# Computed minimum direct gap and energy above the bulk across sheets that contain bromine

All 11 sheets that contain bromine in the table were run with PBE+D3(BJ) in GPAW, and the columns give minimum direct gap and energy above the bulk.

| crystal | form | minimum direct gap (eV) | energy above the bulk (J/m²) |
|---|---|---|---|
| NaBiAsBr | single layer | 0.4 | 1.04 |
| WPBr | single layer | 0.4 | 1.01 |
| CuTeBr | 2 layers | 1.0 | 0.41 |
| NbAlAs2Br2 | single layer | 0.8 | 0.36 |
| As4P3Br3 | 2 layers | 0.7 | 0.33 |
| Ti2BrN2Cl | single layer | 0.6 | 0.28 |
| HfBrN | 2 layers | 2.1 | 0.26 |
| MgZnBr4 | 3 layers | 3.5 | 0.22 |
| ZnCdBr4 | 2 layers | 3.1 | 0.22 |
| SbBr3 | 4 layers | 2.3 | 0.18 |
| Sc2Br3F3 | single layer | 3.2 | 0.18 |

In general, a larger minimum direct gap goes with a lower energy above the bulk in this table. CuTeBr goes against this: its minimum direct gap is larger than that of Ti2BrN2Cl (1.0 eV against 0.6 eV), yet its energy above the bulk is higher, 0.41 J/m² against 0.28 J/m².